**Calculated band gaps of crystals that contain phosphorus**

The table lists the band gaps of 8 crystals that contain phosphorus, calculated with LDA in GPAW 26.7.0. The crystal structures used here had previously been relaxed with r2SCAN. The mean atomic mass is not a result of the calculations but follows directly from the chemical formula.

| crystal | structure | mean atomic mass (u) | band gap (eV) |
|---|---|---|---|
| Al3GaAs2P2 | Pm | 45 | 1.338 |
| B6Sb5P | P31m | 59 | 0.837 |
| AlB3P2N2 | P3m1 | 19 | 0.718 |
| GaP | R-3m | 50 | 0.677 |
| Al6SbAs4P | P3m1 | 51 | 0.503 |
| Ga6SbAs4P | P3m1 | 73 | 0.000 |
| Ga2In2SbAsP2 | Cm | 78 | 0.000 |
| In6SbAs4P | P3m1 | 95 | 0.000 |

Band gap and mean atomic mass are negatively correlated in this set: crystals whose band gap is larger mostly have a lower mean atomic mass. The trend does not hold for B6Sb5P and GaP. Although the band gap of B6Sb5P, 0.837 eV, is larger than that of GaP, 0.677 eV, the mean atomic mass of B6Sb5P (59 u) is higher than that of GaP (50 u).